Below are the effective electron mass and band gap of 6 crystals that contain sodium. They were calculated, not measured. The method was optB88-vdW, and the program was CP2K 2026.2. Each crystal structure was first relaxed with r2SCAN. The present values were calculated afterwards. The column of mean atomic mass was not calculated. It is derived from each formula.

| crystal | mean atomic mass (u) | electron mass (mₑ) | band gap (eV) |
|---|---|---|---|
| Na2PdC2 (P-3m1) | 35.3 | 0.2 | 0.822 |
| NaSbO3 (Cmcm) | 38.5 | 0.5 | 1.093 |
| Rb2NaSbCl6 (Fm-3m) | 52.8 | 0.6 | 3.108 |
| NaLi2C3 (Imm2) | 12.2 | 0.8 | 3.591 |
| Na5LiC6 (Imm2) | 16.2 | 0.8 | 3.621 |
| NaCNO (R3m) | 16.3 | 0.6 | 4.441 |

The effective electron mass and the band gap tend to rise together. This holds for most, though not necessarily all, entries. An exception appears with NaLi2C3 and NaCNO. With 0.8 mₑ, NaLi2C3 has the larger effective electron mass, while NaCNO has 0.6 mₑ. The band gap of NaLi2C3, 3.591 eV, is smaller than the 4.441 eV of NaCNO. NaCNO has the largest band gap of the table, 4.441 eV. Na2PdC2 has the smallest, 0.822 eV.